The band gap and effective electron mass of crystals that contain caesium

The table lists the band gap and effective electron mass of 7 crystals that contain caesium. The values were calculated with AM05 in VASP. All structures were first relaxed with PBEsol. The values were then calculated on these structures. The mean atomic mass is not a calculated result. It follows from the chemical formula.

```
crystal         structure  band gap (eV)  electron mass (mₑ)  mean atomic mass (u)
CsKAg2O2             Immm            1.6                0.49                  70.0
Cs2Ba2BrCl5          Cmmm            4.7                0.46                  79.8
Cs2Ge2BrCl5          Cmmm            0.5                0.11                  66.8
Cs4TiSnCl12        P4/mmm            2.3                3.33                  62.4
CsK3Ag4O4            Imm2            1.6                0.54                  62.1
CsKSe        half-Heusler            2.0                0.34                  83.7
Cs2Ca2BrCl5          Cmmm            5.2                0.59                  60.3
```

The mean atomic mass and the effective electron mass tend to move in opposite directions. A higher mean atomic mass usually goes with a smaller effective electron mass. The tendency does not hold for Cs2Ba2BrCl5 and Cs2Ge2BrCl5. The mean atomic mass of Cs2Ba2BrCl5 is higher: 79.8 u against 66.8 u. But its effective electron mass is larger: 0.46 mₑ against 0.11 mₑ. A similar mean atomic mass does not mean a similar effective electron mass. Cs4TiSnCl12 and CsK3Ag4O4 have a mean atomic mass of 62.4 u and 62.1 u, but an effective electron mass of 3.33 mₑ and 0.54 mₑ. Of the crystals in the table, Cs4TiSnCl12 has the largest effective electron mass, at 3.33 mₑ. Cs2Ge2BrCl5 has the smallest, at 0.11 mₑ.